# Results for crystals that contain iron: density of states near the Fermi level, degree of spin polarisation near the Fermi level and net spin moment per atom

GPAW 26.7.0 calculations at the r2SCAN level provide the density of states near the Fermi level, degree of spin polarisation near the Fermi level and net spin moment per atom listed here for 10 crystals that contain iron. All calculations start from structures relaxed with PBEsol. The column for mean atomic mass is derived from the formula alone.

| crystal | structure | DOS within 0.2 eV of the Fermi level (states/eV per atom) | degree of spin polarisation (%) | mean atomic mass (u) | net moment per atom (μB) |
|---|---|---|---|---|---|
| FeNi | CsCl type | 1.3 | 78 | 57.27 | 1.9 |
| FePd | P4/mmm | 0.6 | 55 | 81.13 | 1.7 |
| FePdB | Ima2 | 0.4 | 52 | 57.69 | 0.9 |
| FeNiPdPt | P4/mmm | 0.6 | 50 | 104.01 | 1.2 |
| FeCoNiPt | Pmmm | 0.5 | 44 | 92.14 | 1.5 |
| Ga2Fe4Co | R-3m | 0.6 | 39 | 60.25 | 1.5 |
| YFe5 | P6/mmm | 0.7 | 37 | 61.36 | 1.9 |
| TaFe2 | cubic Laves | 1.0 | 24 | 97.55 | 1.3 |
| BaYFeCuO5 | P4mm | 0.1 | 20 | 47.29 | 0.5 |
| CsFe2As2 | I4/mmm | 0.5 | 9 | 78.89 | 0.5 |

As a rule, a larger net spin moment per atom goes with a higher density of states near the Fermi level in this table, though not in every case. One exception is FePd: its net spin moment per atom is larger than that of TaFe2 (1.7 μB against 1.3 μB), yet its density of states near the Fermi level is lower (0.6 states/eV per atom against 1.0 states/eV per atom).